The maximum gap near the Fermi level and maximum atomic spin moment below were calculated for 14 point defects in crystals that contain hafnium with PBE, using CP2K. Relaxation of the structures was done earlier with PBEsol, not with the method used here.

<table>
<tr><th>crystal</th><th>crystal structure</th><th>defect</th><th>max. gap near the Fermi level (eV)</th><th>max. spin moment of an atom (μB)</th></tr>
<tr><td>HfSiO4</td><td>P2_1</td><td>B-doped, cell of 24 atoms</td><td>4.094</td><td>0.45</td></tr>
<tr><td>ZrHf3O8</td><td>Pmm2</td><td>3.12% N</td><td>3.512</td><td>0.70</td></tr>
<tr><td>ZrHfO4</td><td>P-4m2</td><td>25% Bi</td><td>3.178</td><td>0.20</td></tr>
<tr><td>HfO2</td><td>Pca2_1</td><td>6.25% N</td><td>2.795</td><td>0.84</td></tr>
<tr><td>Ba2HfTiO6</td><td>Amm2</td><td>O vacancy (next to 1 Ti), cell of 29 atoms</td><td>2.513</td><td>0.00</td></tr>
<tr><td>Hf2TiVO8</td><td>Pm</td><td>O vacancy (site 6 of 8), cell of 23 atoms</td><td>2.410</td><td>1.07</td></tr>
<tr><td>HfTi3O8</td><td>Pm</td><td>N-doped, cell of 24 atoms</td><td>2.046</td><td>0.79</td></tr>
<tr><td>Zr2HfTiO8</td><td>C222</td><td>25% V</td><td>1.958</td><td>1.05</td></tr>
<tr><td>HfTiPb2O6</td><td>Pmm2</td><td>Ti-on-Pb antisite, cell of 30 atoms</td><td>1.895</td><td>1.33</td></tr>
<tr><td>Hf3TiO8</td><td>I-42m</td><td>F interstitial, cell of 25 atoms</td><td>1.803</td><td>0.52</td></tr>
<tr><td>HfSi4GeN8</td><td>I-4</td><td>Si vacancy, cell of 27 atoms</td><td>1.647</td><td>0.86</td></tr>
<tr><td>Hf3Si3N8</td><td>R3</td><td>C-doped, cell of 28 atoms</td><td>1.477</td><td>0.83</td></tr>
<tr><td>HfTiV2O8</td><td>Cm</td><td>V vacancy (5-fold site), cell of 35 atoms</td><td>1.330</td><td>0.79</td></tr>
<tr><td>HfTiO4</td><td>P2/c</td><td>25% Bi</td><td>1.210</td><td>0.34</td></tr>
</table>

At 4.094 eV, the maximum gap near the Fermi level of B-doped HfSiO4 is the largest in the table. At 1.210 eV, that of HfTiO4 with 25% Bi is the smallest. The maximum atomic spin moment says little about the maximum gap near the Fermi level in this set of crystals.